Each row of the table is one of 7 selenium-doped crystals. The columns give the change in volume per atom, density of states near the Fermi level and distance to the site's neighbours. These are results of r2SCAN calculations in the unnamed code.

```
crystal,crystal structure,defect,change in volume (%),DOS within 0.4 eV of the Fermi level (states/eV per atom),mean distance to neighbours (Å)
Ca4In2N,I4_1/amd,"Se-doped, cell of 28 atoms",5.70,0.241,2.7708
BaN2,C2/c,"Se-doped, cell of 24 atoms",5.24,0.515,1.8249
Ti2AlN,P6_3/mmc,"Se-doped, cell of 32 atoms",4.50,0.448,2.3220
Ba2IrO4,I4/mmm,"Se-doped, cell of 35 atoms",4.06,0.477,2.4254
Nb4As3P,Cm,"Se-doped, cell of 48 atoms",0.44,0.267,2.6171
Cu2PS4,I-42m,"Se-doped, cell of 56 atoms",0.23,0.682,2.2427
Ga2SbAs,R3m,"Se-doped, cell of 32 atoms",-0.23,0.100,2.5873
```

As a rule, a higher density of states near the Fermi level goes with a smaller distance to the site's neighbours in this table. Compare Se-doped Ca4In2N with Se-doped Ga2SbAs. Se-doped Ca4In2N has a density of states near the Fermi level of 0.241 states/eV per atom, Se-doped Ga2SbAs one of 0.100 states/eV per atom. Still, Se-doped Ca4In2N has a larger distance to the site's neighbours, with 2.7708 Å against 2.5873 Å. The highest density of states near the Fermi level in the table belongs to Se-doped Cu2PS4, at 0.682 states/eV per atom. The lowest belongs to Se-doped Ga2SbAs, at 0.100 states/eV per atom.